Table of effective hole mass and band gap for crystals that contain selenium

This table covers 7 crystals that contain selenium. For each, it gives the effective hole mass and band gap. We calculated them with rev-vdW-DF2 in VASP 6.6.1.

```
crystal	structure	hole mass (mₑ)	band gap (eV)
Ca2MgSe3	Immm	0.4	2.238
Mo2Se3S	Pmn2_1	1.0	0.802
Mo2Te3Se	Pmn2_1	1.5	0.675
Ge3SnSe4	P-1	0.3	0.656
WMo3Te4Se4	Pm	1.6	0.626
Ge4TeSe2S	Cm	0.4	0.602
Sb5As3Se12	Pm	0.5	0.488
```

WMo3Te4Se4 has the largest effective hole mass in the table, 1.6 mₑ. Ge3SnSe4 has the smallest, 0.3 mₑ. There is no clear trend between the band gap and the effective hole mass among these crystals.